Computed values of longitudinal speed of sound, transverse speed of sound, bulk modulus and Young's modulus for crystals that contain arsenic

The table below lists the longitudinal speed of sound, transverse speed of sound, bulk modulus and Young's modulus of 12 crystals that contain arsenic, calculated with MACE-MPA-0 in MACE 0.3.16.

| crystal | longitudinal speed of sound (km/s) | transverse speed of sound (km/s) | bulk modulus (GPa) | Young's modulus (GPa) |
|---|---|---|---|---|
| ZrCoAs (half-Heusler) | 6.4 | 3.39 | 193 | 225.54 |
| Zr5As3C2 (R-3m) | 6.2 | 3.54 | 151 | 216.16 |
| ZrHfNi8As4 (Cmmm) | 5.2 | 2.57 | 165 | 160.40 |
| Al4GaAs3P2 (I-4m2) | 6.3 | 3.33 | 86 | 99.89 |
| Ga3BAs4 (P-43m) | 4.9 | 2.69 | 72 | 94.58 |
| Al2In2AsP3 (Cmm2) | 5.7 | 3.02 | 80 | 92.65 |
| AlGaIn2AsP3 (Cm) | 5.3 | 2.85 | 75 | 89.13 |
| Al2Ga6As7P (P3m1) | 5.1 | 2.71 | 72 | 87.62 |
| AlGa5In2As8 (Cm) | 4.4 | 2.34 | 60 | 71.17 |
| CuGeAsS (R3m) | 4.4 | 2.31 | 61 | 68.74 |
| LiCrAsBr (P3m1) | 3.9 | 2.07 | 41 | 49.91 |
| AlGaInSb2As (C222) | 3.4 | 1.60 | 50 | 42.81 |

On the whole, the longitudinal speed of sound is higher where the transverse speed of sound is higher, though the tendency is not strict. Comparing Zr5As3C2 with ZrCoAs gives a counterexample. The transverse speed of sound is higher for Zr5As3C2 (3.54 km/s against 3.39 km/s), while the longitudinal speed of sound is lower (6.2 km/s against 6.4 km/s).